### Density of states near the Fermi level and work function in a set of films with (111) faces

Quantum ESPRESSO was used with LDA for all entries. The table holds density of states near the Fermi level and work function. It covers 7 films with (111) faces. The crystal structures were relaxed beforehand with r2SCAN.

```
crystal,crystal structure,film,DOS within 0.2 eV of the Fermi level (states/eV per atom),work function (eV)
Al3Cu(111),Cu3Au type,9.0 Å,0.38,4.205
Ru2P(111),antifluorite,6.3 Å,1.46,4.949
TiNi3(111),Cu3Au type,6.2 Å,0.94,5.151
Ni3Ge(111),Cu3Au type,10.2 Å,1.12,5.241
FeCo3(111),Cu3Au type,8.0 Å,1.06,5.338
CdPt3(111),Cu3Au type,11.5 Å,1.01,5.401
HgPt3(111),Cu3Au type,11.6 Å,1.03,5.588
```

Compare the density of states near the Fermi level with the work function. No clear pattern appears. The top value of the density of states near the Fermi level belongs to Ru2P(111): 1.46 states/eV per atom. The bottom value belongs to Al3Cu(111): 0.38 states/eV per atom.